### A table of basal-plane phonon-limited resistivity at 300 K and mean nearest-neighbour distance for crystals that contain germanium

The basal-plane phonon-limited resistivity at 300 K and mean nearest-neighbour distance shown below were not measured but calculated, with PBEsol in the unnamed plane-wave code, for 7 crystals that contain germanium.

```
crystal   structure  basal-plane phonon-limited resistivity at 300 K (μΩ cm)  mean nearest-neighbour distance (Å)
AlCo2Ge2      P-3m1                                                    10.52                               2.3721
Ti3GeC2    P6_3/mmc                                                    13.90                               2.1999
Ni3Ge      P6_3/mmc                                                    21.20                               2.4779
LaAu2Ge2     I4/mmm                                                    28.46                               2.6971
LaRu2Ge2     I4/mmm                                                    28.75                               2.6032
HfTiGe2      P4/mmm                                                    43.25                               2.6302
CaGe2          R-3m                                                    55.29                               2.7107
```

There is a clear trend between the mean nearest-neighbour distance and the basal-plane phonon-limited resistivity at 300 K. On the whole, the crystals with a larger mean nearest-neighbour distance also show a higher basal-plane phonon-limited resistivity at 300 K. Not every pair follows the trend, however. AlCo2Ge2 has a larger mean nearest-neighbour distance than Ti3GeC2, with 2.3721 Å compared with 2.1999 Å, but its basal-plane phonon-limited resistivity at 300 K of 10.52 μΩ cm is lower than the 13.90 μΩ cm of Ti3GeC2. A similar mean nearest-neighbour distance does not guarantee a similar basal-plane phonon-limited resistivity at 300 K, as LaAu2Ge2 and CaGe2 show. With 2.6971 Å and 2.7107 Å, their mean nearest-neighbour distance hardly differs, but the basal-plane phonon-limited resistivity at 300 K is 28.46 μΩ cm and 55.29 μΩ cm respectively.